Values of band gap and volume per atom obtained for crystals that contain selenium

This section records the band gap and volume per atom calculated for 11 crystals that contain selenium. All values came from WC calculations carried out in ABINIT 10.8.3.

```
crystal               band gap (eV)  volume per atom (Å³)
KLiSe (P4/nmm)                 2.56                24.007
YSe (rock salt)                0.00                23.088
ZnHg3TeSe2S (Pm)               0.00                27.745
BeSe (NiAs type)               0.44                14.525
SnSe (rock salt)               0.00                26.379
Ag2Se (Pn-3m)                  1.39                29.373
SrSe (rock salt)               2.03                29.736
SrHfSb2Se2 (P4mm)              0.00                25.059
Rb2Se (antifluorite)           1.86                42.484
CdSe (NiAs type)               0.00                22.695
BeSe (zinc blende)             2.46                16.910
```

Within this table, the band gap showed no consistent dependence on the volume per atom. No crystal in the table exceeded Rb2Se in volume per atom (42.484 Å³), and none fell below BeSe (NiAs type) (14.525 Å³).

It is known that WC tends to give band gaps below the measured values.